The values in this table come from PET-OMat-S calculations in UPET and cover the distance to the site's neighbours and change in volume per atom of 16 phosphorus-doped crystals.

```json
[
  {"crystal": "Si6GeC5", "crystal structure": "P31m", "defect": "P-doped, cell of 36 atoms", "mean distance to neighbours (Å)": 1.95, "change in volume (%)": -0.245},
  {"crystal": "Si4SnC5", "crystal structure": "I-4", "defect": "P-doped, cell of 40 atoms", "mean distance to neighbours (Å)": 2.20, "change in volume (%)": 2.685},
  {"crystal": "TiSi3C4", "crystal structure": "P3m1", "defect": "P-doped, cell of 32 atoms", "mean distance to neighbours (Å)": 2.26, "change in volume (%)": 3.307},
  {"crystal": "Si2GeC", "crystal structure": "P3m1", "defect": "P-doped, cell of 36 atoms", "mean distance to neighbours (Å)": 2.27, "change in volume (%)": -0.482},
  {"crystal": "MgZn3O4", "crystal structure": "Pmm2", "defect": "P-doped, cell of 32 atoms", "mean distance to neighbours (Å)": 2.30, "change in volume (%)": 3.739},
  {"crystal": "Zn3HgSe2S2", "crystal structure": "Pmm2", "defect": "P-doped, cell of 32 atoms", "mean distance to neighbours (Å)": 2.32, "change in volume (%)": 0.341},
  {"crystal": "Si5Ge", "crystal structure": "P-3m1", "defect": "P-doped, cell of 48 atoms", "mean distance to neighbours (Å)": 2.37, "change in volume (%)": -0.720},
  {"crystal": "Mg5ZnO6", "crystal structure": "P2/m", "defect": "P-doped, cell of 24 atoms", "mean distance to neighbours (Å)": 2.37, "change in volume (%)": 9.619},
  {"crystal": "Hf2Mo2CN", "crystal structure": "Cmmm", "defect": "P-doped, cell of 24 atoms", "mean distance to neighbours (Å)": 2.38, "change in volume (%)": 4.474},
  {"crystal": "CuAgAs2Te2", "crystal structure": "Pmn2_1", "defect": "P-doped, cell of 24 atoms", "mean distance to neighbours (Å)": 2.40, "change in volume (%)": -3.006},
  {"crystal": "MnCdSe2", "crystal structure": "Cm", "defect": "P-doped, cell of 32 atoms", "mean distance to neighbours (Å)": 2.47, "change in volume (%)": -1.098},
  {"crystal": "LiNbO3", "crystal structure": "R3c", "defect": "P-doped, cell of 40 atoms", "mean distance to neighbours (Å)": 2.48, "change in volume (%)": 4.112},
  {"crystal": "Mg3Cd3Se5S", "crystal structure": "P3m1", "defect": "P-doped, cell of 48 atoms", "mean distance to neighbours (Å)": 2.49, "change in volume (%)": -0.323},
  {"crystal": "Zn2Sn3O8", "crystal structure": "P6_3mc", "defect": "P-doped, cell of 26 atoms", "mean distance to neighbours (Å)": 2.52, "change in volume (%)": 2.485},
  {"crystal": "CdHgTeS", "crystal structure": "P-4m2", "defect": "P-doped, cell of 32 atoms", "mean distance to neighbours (Å)": 2.52, "change in volume (%)": -0.166},
  {"crystal": "Si2GeSn", "crystal structure": "R3m", "defect": "P-doped, cell of 28 atoms", "mean distance to neighbours (Å)": 2.54, "change in volume (%)": -0.196}
]
```

Of all entries, P-doped Si2GeSn reaches the largest distance to the site's neighbours (2.54 Å), while P-doped Si6GeC5 shows the smallest (1.95 Å). Sorting by distance to the site's neighbours leaves the change in volume per atom without a recognizable pattern. For the 5 crystals that contain carbon, the mean distance to the site's neighbours comes to 2.21 Å. The remaining crystals average 2.43 Å.